The numbers below are calculated, not measured. They give formation energy and maximum atomic spin moment for 8 crystals of space group Pmmm that contain platinum, from PBE runs in Quantum ESPRESSO. The mean atomic mass only depends on the formula. It isn't one of the calculated values.

| crystal | formation energy (eV/atom) | max. spin moment of an atom (μB) | mean atomic mass (u) |
|---|---|---|---|
| MnFePd5Pt | -0.2055 | 3.897 | 104.75 |
| MnNiPdPt | -0.2443 | 3.636 | 103.78 |
| MnCoPt2 | -0.2569 | 3.544 | 126.01 |
| MnFe4Pd2Pt | -0.0250 | 3.477 | 85.78 |
| MnCo4Pd2Pt | 0.0323 | 3.336 | 87.32 |
| Fe3Ni7Pt2 | -0.1452 | 3.077 | 80.71 |
| MnFeCo5Pt | -0.0090 | 3.029 | 75.07 |
| Al2Ni3Pt3 | -0.6066 | 0.413 | 101.91 |

Al2Ni3Pt3 has the lowest formation energy here, -0.6066 eV/atom. At the other end is MnCo4Pd2Pt, with 0.0323 eV/atom. There is a rough inverse trend. A higher mean atomic mass mostly comes with a lower formation energy. Al2Ni3Pt3 and MnFePd5Pt are a counterexample. With 104.75 u against 101.91 u, MnFePd5Pt has the higher mean atomic mass. But its formation energy is higher: -0.2055 eV/atom, against -0.6066 eV/atom for Al2Ni3Pt3.